Calculated values (r2SCAN, VASP 6.6.1) of the volume per atom, band gap and effective hole mass are tabulated for 12 crystals that contain gallium. Values of mean atomic mass follow directly from the chemical formula.

| crystal | structure | volume per atom (Å³) | band gap (eV) | mean atomic mass (u) | hole mass (mₑ) |
|---|---|---|---|---|---|
| ZnAl3GaCdO8 | R3m | 10.24 | 3.51 | 33 | 1.09 |
| Ga2O3 | P-3m1 | 10.62 | 2.96 | 37 | 0.89 |
| Sc6Al3Ga2InN12 | P-1 | 10.45 | 1.67 | 32 | 0.65 |
| GaCuS2 | P6_3/mmc | 19.25 | 0.78 | 49 | 0.64 |
| Y2Sc2GaN5 | R3m | 12.30 | 0.80 | 41 | 0.58 |
| ScAlGa3InN6 | R3 | 12.35 | 2.21 | 40 | 0.57 |
| GaIn4B3N8 | P3m1 | 11.38 | 0.40 | 42 | 0.33 |
| Al3Ga2InP6 | Pm | 21.20 | 1.76 | 43 | 0.33 |
| AlGa2P3 | P6_3mc | 20.33 | 1.73 | 43 | 0.32 |
| Ga2InN3 | I-4m2 | 12.73 | 1.02 | 49 | 0.26 |
| Ga2Cu2Te3S | Pc | 24.94 | 0.37 | 85 | 0.21 |
| GaB2SbAs2 | I-4m2 | 18.10 | 0.38 | 60 | 0.17 |

Where the mean atomic mass is higher, the effective hole mass is mostly smaller. Against the tendency, the effective hole mass of GaCuS2 is larger than that of GaIn4B3N8 (0.64 mₑ against 0.33 mₑ), although GaCuS2 has the higher mean atomic mass (49 u against 42 u).